## Results for crystals that contain hydrogen: band gap, Young's modulus and longitudinal speed of sound

Calculations with PBE in VASP yield the band gap, Young's modulus and longitudinal speed of sound of 12 crystals that contain hydrogen, which the table collects. The column of mean atomic mass follows from the chemical formula and was not calculated.

| crystal | band gap (eV) | Young's modulus (GPa) | mean atomic mass (u) | longitudinal speed of sound (km/s) |
|---|---|---|---|---|
| KPH2 (P2_1/m) | 2.1 | 10.4 | 18.02 | 3.36 |
| CsKSnH6O6 (R3) | 3.4 | 17.9 | 26.18 | 3.12 |
| K3NaH4 (Pmmm) | 2.8 | 26.9 | 18.04 | 4.59 |
| NaLiPtH4 (I-4m2) | 2.2 | 28.8 | 32.72 | 2.98 |
| LiAgH2 (Pmn2_1) | 1.8 | 57.2 | 29.21 | 4.03 |
| LiScCoH5 (P4/nmm) | 0.2 | 88.4 | 14.48 | 5.84 |
| LiH (rock salt) | 3.0 | 92.8 | 3.97 | 10.67 |
| HfH2 (I4/mmm) | 0.0 | 98.0 | 60.17 | 4.12 |
| Ca2RuH6 (Fm-3m) | 2.4 | 99.6 | 20.81 | 5.82 |
| Ca2OsH6 (Fm-3m) | 2.7 | 100.4 | 30.71 | 4.87 |
| TiNbH4 (P4/mmm) | 0.0 | 149.5 | 24.13 | 6.65 |
| LiNi3H4 (Pm-3m) | 0.0 | 181.3 | 23.38 | 6.36 |

No crystal here exceeds LiH in longitudinal speed of sound, and none falls below NaLiPtH4. On the whole, a higher Young's modulus goes with a higher longitudinal speed of sound. Compare Ca2OsH6 and LiH: the first has the higher Young's modulus, 100.4 GPa against 92.8 GPa, but its longitudinal speed of sound is lower, 4.87 km/s against 10.67 km/s. NaLiPtH4 and KPH2 form a second exception: NaLiPtH4 has the higher Young's modulus (28.8 GPa against 10.4 GPa), yet its longitudinal speed of sound is lower (2.98 km/s against 3.36 km/s). The 3 crystals that contain potassium have a mean longitudinal speed of sound of 3.69 km/s, the others one of 5.70 km/s.